Here you will find 12 point defects in crystals that contain arsenic with their defect formation energy and outward shift of the neighbours, each value calculated using PBEsol as implemented in Quantum ESPRESSO.

```json
[
  {"crystal": "Li4Zn4As3P", "crystal structure": "P-43m", "defect": "Li-on-Zn antisite, cell of 24 atoms", "defect formation energy (eV)": -0.15, "mean outward shift of neighbours (Å)": 0.017},
  {"crystal": "GaIn3As3P", "crystal structure": "Pmm2", "defect": "In-on-Ga antisite, cell of 32 atoms", "defect formation energy (eV)": 0.23, "mean outward shift of neighbours (Å)": 0.139},
  {"crystal": "LaAs3O9", "crystal structure": "C222_1", "defect": "O vacancy (site 5 of 5), cell of 25 atoms", "defect formation energy (eV)": 1.14, "mean outward shift of neighbours (Å)": -0.202},
  {"crystal": "Al3BAs2P2", "crystal structure": "P3m1", "defect": "Al-on-As antisite (next to 1 Al and 3 B), cell of 32 atoms", "defect formation energy (eV)": 1.88, "mean outward shift of neighbours (Å)": 0.069},
  {"crystal": "As2O5", "crystal structure": "Fdd2", "defect": "O vacancy (site 3 of 3), cell of 27 atoms", "defect formation energy (eV)": 2.20, "mean outward shift of neighbours (Å)": -0.237},
  {"crystal": "GaIn6As7", "crystal structure": "Cm", "defect": "In vacancy (site 1 of 6), cell of 27 atoms", "defect formation energy (eV)": 3.15, "mean outward shift of neighbours (Å)": -0.427},
  {"crystal": "GaIn2As3", "crystal structure": "I-4m2", "defect": "Ga vacancy, cell of 29 atoms", "defect formation energy (eV)": 3.21, "mean outward shift of neighbours (Å)": -0.262},
  {"crystal": "AlInAsP", "crystal structure": "R3m", "defect": "In-on-P antisite, cell of 28 atoms", "defect formation energy (eV)": 3.23, "mean outward shift of neighbours (Å)": 0.180},
  {"crystal": "Al4In2As5N", "crystal structure": "P3m1", "defect": "As vacancy (site 2 of 5), cell of 35 atoms", "defect formation energy (eV)": 3.49, "mean outward shift of neighbours (Å)": -0.291},
  {"crystal": "Al8SbAs7", "crystal structure": "Pm", "defect": "Al-on-As antisite (site 6 of 7), cell of 32 atoms", "defect formation energy (eV)": 3.55, "mean outward shift of neighbours (Å)": 0.091},
  {"crystal": "Ga2In2AsP3", "crystal structure": "R3m", "defect": "Ga vacancy (next to 4 P), cell of 31 atoms", "defect formation energy (eV)": 3.70, "mean outward shift of neighbours (Å)": -0.178},
  {"crystal": "TiWAs2", "crystal structure": "Imm2", "defect": "As vacancy (next to 2 Ti and 4 W), +1% biaxial strain in the (010) plane, cell of 35 atoms", "defect formation energy (eV)": 4.13, "mean outward shift of neighbours (Å)": 0.000}
]
```

Of all entries, the In-on-P antisite in AlInAsP has the largest outward shift of the neighbours (0.180 Å) and the In vacancy in GaIn6As7 has the smallest outward shift of the neighbours (−0.427 Å). The defect formation energy does not appear to depend in any clear way on the outward shift of the neighbours for these crystals. Only neutral defects are considered, and the energies assume atoms are exchanged with the pure elements.